You'll find 6 sheets that contain iodine listed below together with their energy above the bulk, mean nearest-neighbour distance and layer spacing, each calculated with SevenNet-l3i5+D3(BJ) using SevenNet.

| crystal | energy above the bulk (J/m²) | mean nearest-neighbour distance (Å) | layer spacing (Å) |
|---|---|---|---|
| Bi2PICl2 | 0.3 | 2.760 | 10.8440 |
| LaIO | 0.3 | 2.749 | 9.2294 |
| YIO | 0.3 | 2.620 | 9.1323 |
| Zn2PI | 0.4 | 2.419 | 7.0878 |
| Cd2I3Cl | 0.2 | 2.882 | 6.7703 |
| ZnI2O6 | 0.9 | 1.865 | 4.6226 |

Of all the crystals here, Cd2I3Cl has the largest mean nearest-neighbour distance (2.882 Å) and ZnI2O6 the smallest (1.865 Å). If you compare two crystals, the one with the higher energy above the bulk usually has the smaller mean nearest-neighbour distance.